# Calculated volume per atom and formation energy of crystals of space group C2/m

The table below lists the volume per atom and formation energy of 7 crystals of space group C2/m, as calculated with PBE+U in VASP 6.6.1. Unlike the other columns, the mean atomic mass derives from the chemical formula alone.

| crystal | volume per atom (Å³) | mean atomic mass (u) | formation energy (eV/atom) |
|---|---|---|---|
| Gd3CoAu | 25.2 | 145.53 | −0.38 |
| Gd2DyGa9Au2 | 19.6 | 107.03 | −0.53 |
| BaTb2Co2O7 | 12.4 | 57.09 | −2.71 |
| FeNi3Ag4O8 | 12.2 | 49.46 | −0.93 |
| KHf2CoF11 | 15.5 | 44.27 | −3.69 |
| Sr4NdMn5O15 | 11.6 | 40.38 | −2.57 |
| CsKVF5 | 18.2 | 39.74 | −3.19 |

In general, crystals with a higher formation energy also have a higher mean atomic mass, although the relation is not strict. One exception is FeNi3Ag4O8, compared with BaTb2Co2O7. Although the formation energy of FeNi3Ag4O8 is higher (−0.93 eV/atom against −2.71 eV/atom), its mean atomic mass (49.46 u) is lower than that of BaTb2Co2O7 (57.09 u). The highest formation energy in the table belongs to Gd3CoAu (−0.38 eV/atom). The lowest belongs to KHf2CoF11 (−3.69 eV/atom).

It should be kept in mind that these calculations do not show whether every crystal listed can be made. Some are known only on paper.